Calculated volume per atom and formation energy of crystals that contain aluminium

Using SIESTA with PBE, the volume per atom and formation energy were computed for 7 crystals that contain aluminium. The table below summarises the results.

```
crystal,structure,volume per atom (Å³),formation energy (eV/atom)
Al2SnPbO6,P-3m1,12.82,-1.983
AlAgMo2O8,P2,11.51,-1.909
Al5Ni2CuPtIr,Cm,14.46,-0.621
Ti3Al4Pt,Pm,15.86,-0.505
Al3CuAg3Pt,P4mm,15.84,-0.205
Al5In3Sb4P2N2,Cm,23.85,-0.167
Mg3Al,P6_3/mmc,21.12,-0.001
```

No crystal in the table exceeded Mg3Al in formation energy (−0.001 eV/atom), and none fell below Al2SnPbO6 (−1.983 eV/atom). The formation energy and the volume per atom generally rose together: a higher formation energy mostly went with a larger volume per atom. This tendency did not hold for AlAgMo2O8 and Al2SnPbO6. Although AlAgMo2O8 had the higher formation energy (−1.909 eV/atom against −1.983 eV/atom), its volume per atom of 11.51 Å³ was smaller than the 12.82 Å³ of Al2SnPbO6.